The table below lists the surface energy and mean nearest-neighbour distance of 9 films with (100) faces that contain oxygen, all calculated with SevenNet-0 in SevenNet.

```
crystal	crystal structure	film	surface energy (J/m²)	mean nearest-neighbour distance (Å)
LaTaSi2O8(100)	I-4m2	10.3 Å	0.4	1.738
Al2O3(100)	C2/m	17.0 Å	0.6	1.800
NbAlO4(100)	C2/m	5.8 Å	0.6	1.853
TiO2(100)	P4_2/mnm	6.9 Å	0.6	1.883
AlIn2Cu3O6(100)	C2/m	14.1 Å	1.5	1.893
TiNbO4(100)	Cmmm	9.9 Å	0.9	1.951
TiO(100)	C2/m	12.3 Å	1.2	2.010
Sr2TiO4(100)	I4/mmm	9.7 Å	1.0	2.103
Ba2IrO4(100)	I4/mmm	10.0 Å	0.7	2.226
```

In terms of mean nearest-neighbour distance, the table spans from LaTaSi2O8(100), at 1.738 Å, up to Ba2IrO4(100), at 2.226 Å. On the whole, the surface energy is higher where the mean nearest-neighbour distance is larger, although the trend is not strict. An example of an exception is provided by Ba2IrO4(100) and AlIn2Cu3O6(100). The mean nearest-neighbour distance is larger for Ba2IrO4(100) (2.226 Å) than for AlIn2Cu3O6(100) (1.893 Å), but the surface energy is lower for Ba2IrO4(100), at 0.7 J/m² against 1.5 J/m².